Crystals that contain scandium: calculated minimum direct gaps

Below are 10 crystals that contain scandium with their minimum direct gaps, as calculated using VASP with evGW@r2SCAN. Prior to the calculations, each structure was relaxed with HSE06. No calculation is behind the mean atomic mass. It is fixed by the formula.

```
crystal    structure  mean atomic mass (u)  minimum direct gap (eV)
ScAgO2          R-3m                  46.2                    4.842
ScAlGa2O6       C2/m                  30.7                    4.488
LiScO2          R-3m                  21.0                    6.394
YScO3         Pmn2_1                  36.4                    4.496
La2ScAlO6       C2/m                  44.6                    6.605
ScGaO3        Pmn2_1                  32.5                    5.954
ScTiO3        Pmn2_1                  28.2                    0.912
ScInO3        Pmn2_1                  41.6                    4.288
ScAuO2          R-3m                  68.5                    3.660
NaScO2          R-3m                  25.0                    4.220
```

The largest minimum direct gap in the table belongs to La2ScAlO6 (6.605 eV), the smallest to ScTiO3 (0.912 eV). There is no evident trend linking minimum direct gap to mean atomic mass in the data below.